# The ionisation energy, electron affinity and band gap of films that contain gallium from calculation

For 11 films that contain gallium, the table gives the ionisation energy, electron affinity and band gap as calculated with AM05 in SIESTA. All crystal structures were relaxed beforehand with PBEsol.

| crystal | crystal structure | film | ionisation energy (eV) | electron affinity (eV) | band gap (eV) |
|---|---|---|---|---|---|
| Al3GaO6(0001) | – | 9 Å, Ga at the surface | 6.35 | 2.3 | 4.1 |
| ScGaN2(100) | Pmn2_1 | 10.0 Å | 4.26 | 1.6 | 2.7 |
| InGaZnO4(11-20) | R3m | 8.3 Å | 5.96 | 4.4 | 1.5 |
| GaP(10-10) | – | 10 Å, P at the surface | 5.11 | 3.7 | 1.4 |
| GaIn2Sb3(11-20) | P3m1 | 4.5 Å | 4.69 | 3.5 | 1.2 |
| Al2GaIn2As5(11-20) | R3m | 8.3 Å | 4.99 | 3.8 | 1.2 |
| GaInSbAs(11-20) | P3m1 | 8.6 Å | 4.71 | 3.6 | 1.1 |
| Ga3P2N(10-10) | – | 10 Å, N at the surface | 4.91 | 4.0 | 0.9 |
| Al2GaP2N(100) | Imm2 | 7.2 Å | 5.05 | 4.4 | 0.7 |
| GaInS3(010) | Cc | 10.0 Å | 5.43 | 4.8 | 0.6 |
| GaInSb2(11-20) | P3m1 | 6.7 Å | 4.75 | 4.2 | 0.6 |

Crystals with a larger electron affinity tend to have a smaller band gap. Against this tendency, InGaZnO4(11-20) has a larger electron affinity than GaInSbAs(11-20) (4.4 eV and 3.6 eV) and still a larger band gap (1.5 eV and 1.1 eV).